Calculated elastic constant C44 and minimum optical phonon frequency for crystals of space group I-4

For 12 crystals of space group I-4, we calculated the elastic constant C44 and minimum optical phonon frequency with PBE in VASP, and the results are collected below.

| crystal | C44 (GPa) | min. optical phonon at Γ (cm⁻¹) |
|---|---|---|
| AlPO4 | 17.39 | 110.2 |
| AuPS4 | 17.94 | 81.1 |
| ZnHgSiTe4 | 20.42 | 38.4 |
| ZnAg2SiSe4 | 22.05 | 25.4 |
| AlGaAg2Se4 | 22.66 | 27.6 |
| LiCdPO4 | 27.40 | 132.0 |
| Al2CuAgS4 | 35.54 | 51.9 |
| Mg4NbAlO8 | 54.26 | 114.1 |
| Al4GaP5 | 61.42 | 133.7 |
| AlGa4P5 | 63.71 | 112.0 |
| Si9Sn | 67.81 | 122.0 |
| Si9C | 89.68 | 186.2 |

A higher elastic constant C44 tends to go with a higher minimum optical phonon frequency, although not in every case. One exception is AlGaAg2Se4 against AlPO4: AlGaAg2Se4 has the higher elastic constant C44 (22.66 GPa against 17.39 GPa), yet its minimum optical phonon frequency is lower, at 27.6 cm⁻¹ compared with 110.2 cm⁻¹.

Likewise, AlGa4P5 and LiCdPO4 do not follow the trend. The elastic constant C44 of AlGa4P5 is higher, at 63.71 GPa against 27.40 GPa for LiCdPO4, yet the minimum optical phonon frequency of AlGa4P5, 112.0 cm⁻¹, is lower than that of LiCdPO4, 132.0 cm⁻¹. The mean minimum optical phonon frequency is 35.0 cm⁻¹ for the 3 crystals that contain silver and 114.4 cm⁻¹ for all the others. It should be kept in mind that this sort of calculation does not establish whether the crystals can be made, and some are purely hypothetical.